**The volume per atom, net spin moment per atom outside the frozen 4f shells and formation energy of crystals of space group P6_3/mmc that contain carbon, as calculated**

The following table holds calculated values of the volume per atom, net spin moment per atom outside the frozen 4f shells and formation energy for 10 crystals of space group P6_3/mmc that contain carbon. The calculations were done with PBE in VASP 6.6.1. The mean atomic mass is listed for reference. It follows from the formula and is not a result of the calculations.

\begin{tabular}{lrrrr}
\hline
crystal & volume per atom (Å³) & net moment per atom, without frozen 4f (μB) & formation energy (eV/atom) & mean atomic mass (u) \\
\hline
Tm3Fe7C2 & 13.0 & 0.8 & -0.159 & 76.81 \\
Er3Fe7C2 & 13.1 & 0.8 & -0.146 & 76.39 \\
Tb3Fe7C2 & 13.4 & 0.8 & -0.099 & 74.31 \\
Dy3Mn7BC & 14.2 & 0.8 & -0.092 & 74.57 \\
Tb6Zr3Cr4C & 22.3 & 0.4 & 0.208 & 103.37 \\
Sm3Fe3B2C3 & 14.3 & 0.3 & 0.070 & 61.48 \\
Sm3Co7C2 & 13.2 & 0.0 & -0.149 & 73.97 \\
Er3Cr7BC & 14.0 & 0.0 & 0.126 & 74.05 \\
ErFe3C3 & 10.7 & 0.0 & -0.028 & 52.98 \\
SmVC2 & 12.8 & 0.0 & -0.321 & 56.33 \\
\hline
\end{tabular}

Where the volume per atom is larger, the formation energy is mostly higher too. Against this tendency, Sm3Co7C2 has a larger volume per atom than ErFe3C3 (13.2 Å³ against 10.7 Å³) and still a lower formation energy (-0.149 eV/atom against -0.028 eV/atom). The volume per atom is largest for Tb6Zr3Cr4C (22.3 Å³) and smallest for ErFe3C3 (10.7 Å³).